**Crystals that contain palladium: density of states near the Fermi level and mean nearest-neighbour distance**

Below you will find 13 crystals that contain palladium, each with its density of states near the Fermi level and mean nearest-neighbour distance as calculated in VASP with rev-vdW-DF2.

```
crystal        structure  DOS within 0.2 eV of the Fermi level (states/eV per atom)  mean nearest-neighbour distance (Å)
Pd3Pt         Cu3Au type                                                       1.88                               2.7681
NiPd3         Cu3Au type                                                       1.81                               2.7044
PdPtTeS              R3m                                                       0.56                               2.4770
PdPtSe2              R3m                                                       0.56                               2.4592
PdSe2           P6_3/mmc                                                       0.56                               2.5657
PdPtS2               R3m                                                       0.55                               2.3271
ZrNb2PdSi4            Pm                                                       0.55                               2.4989
NiPd3Te4             R3m                                                       0.54                               2.5907
PdPtTe2              R3m                                                       0.50                               2.6230
PdTe2           P6_3/mmc                                                       0.49                               2.7336
ZrPdTe4            P-3m1                                                       0.34                               2.8046
Mg2Pd       antifluorite                                                       0.32                               2.7174
PdSnSe4             P2/m                                                       0.26                               2.5899
```

Knowing the mean nearest-neighbour distance of a crystal here tells you little about its density of states near the Fermi level. Look at PdPtS2 2.3271 Å, PdPtSe2 2.4592 Å, PdPtTe2 2.6230 Å, where just one element goes down the periodic table within its group. The mean nearest-neighbour distance increases throughout.